Here are 9 chlorine-doped crystals. The columns show change in volume per atom and distance to the site's neighbours. These are calculated values. The method is PBE, and the program is VASP.

```json
[
  {"crystal": "ZrCd2O4", "crystal structure": "spinel", "defect": "Cl-doped, cell of 28 atoms", "change in volume (%)": 5.853, "mean distance to neighbours (Å)": 2.7227},
  {"crystal": "Zn2CdS3", "crystal structure": "R3", "defect": "Cl-doped, cell of 24 atoms", "change in volume (%)": 3.397, "mean distance to neighbours (Å)": 2.6781},
  {"crystal": "MnCoF4", "crystal structure": "Cmm2", "defect": "Cl-doped, cell of 24 atoms", "change in volume (%)": 3.880, "mean distance to neighbours (Å)": 2.3120},
  {"crystal": "Ca3PbF8", "crystal structure": "Pm-3m", "defect": "Cl-doped, cell of 24 atoms", "change in volume (%)": 5.701, "mean distance to neighbours (Å)": 2.8468},
  {"crystal": "Ti3CN2", "crystal structure": "P-3m1", "defect": "Cl-doped, cell of 24 atoms", "change in volume (%)": 5.019, "mean distance to neighbours (Å)": 2.3920},
  {"crystal": "TlAgSe", "crystal structure": "Pnma", "defect": "Cl-doped, cell of 24 atoms", "change in volume (%)": 1.577, "mean distance to neighbours (Å)": 3.0578},
  {"crystal": "Ca2Si3C", "crystal structure": "R32", "defect": "Cl-doped, cell of 24 atoms", "change in volume (%)": 12.303, "mean distance to neighbours (Å)": 2.6257},
  {"crystal": "Na6MgO4", "crystal structure": "P6_3mc", "defect": "Cl-doped, cell of 44 atoms", "change in volume (%)": 5.739, "mean distance to neighbours (Å)": 2.5933},
  {"crystal": "MgZnO2", "crystal structure": "P3m1", "defect": "Cl-doped, cell of 48 atoms", "change in volume (%)": 3.623, "mean distance to neighbours (Å)": 2.4574}
]
```

The distance to the site's neighbours and the change in volume per atom show no clear relation in this table. Among these crystals, Cl-doped Ca2Si3C has the largest change in volume per atom. Cl-doped TlAgSe has the smallest one.